Each row holds one of 9 crystals with the half-Heusler structure. The columns give shear modulus, maximum zone-centre phonon frequency without LO shift and lattice parameter a. The values come from calculations with PET-OMAD-S in UPET 0.3.1.

| crystal | shear modulus (GPa) | max. phonon at Γ, no LO shift (cm⁻¹) | a (Å) |
|---|---|---|---|
| CdAgSb | 7 | 128.9 | 6.551 |
| InNiBi | 31 | 148.9 | 6.342 |
| ScAgSn | 34 | 205.0 | 6.422 |
| TiNiSb | 45 | 231.6 | 5.871 |
| NbCoSb | 47 | 223.3 | 5.903 |
| LiZnP | 54 | 374.6 | 5.671 |
| TaRuSb | 58 | 217.2 | 6.124 |
| HfNiGe | 73 | 238.8 | 5.793 |
| ZrCoAs | 80 | 250.6 | 5.781 |

The shear modulus ranges from 7 GPa for CdAgSb to 80 GPa for ZrCoAs. In most pairs of crystals, the one with the higher maximum zone-centre phonon frequency without LO shift also has the higher shear modulus. The tendency fails for TiNiSb and TaRuSb. The maximum zone-centre phonon frequency without LO shift is 231.6 cm⁻¹ for TiNiSb and 217.2 cm⁻¹ for TaRuSb. The shear modulus is 45 GPa for TiNiSb and 58 GPa for TaRuSb, so that of TiNiSb is lower. LiZnP and HfNiGe form another exception. LiZnP has the higher maximum zone-centre phonon frequency without LO shift of the two, at 374.6 cm⁻¹ against 238.8 cm⁻¹. Its shear modulus, however, is lower than that of HfNiGe, at 54 GPa against 73 GPa.